**Computed density and volume per atom of crystals of the CsCl type**

Below are r2SCAN values of density and volume per atom for 7 crystals of the CsCl type, obtained with VASP 6.6.1.

<table>
<tr><th>crystal</th><th>density (g/cm³)</th><th>volume per atom (Å³)</th></tr>
<tr><td>HfCu</td><td>12.1</td><td>16.577</td></tr>
<tr><td>MnRu</td><td>9.6</td><td>13.454</td></tr>
<tr><td>LaTl</td><td>9.1</td><td>31.387</td></tr>
<tr><td>NaPb</td><td>7.0</td><td>27.217</td></tr>
<tr><td>GaTe</td><td>6.5</td><td>25.029</td></tr>
<tr><td>CuSi</td><td>5.8</td><td>13.184</td></tr>
<tr><td>YZn</td><td>5.7</td><td>22.630</td></tr>
</table>

Sorting by density reveals no consistent pattern in the volume per atom. The density in g/cm³ is 1.6605 times the mean atomic mass in u divided by the volume per atom in Å³. Similar density (5.8 g/cm³ for CuSi, 5.7 g/cm³ for YZn) does not imply similar volume per atom here: 13.184 Å³ against 22.630 Å³.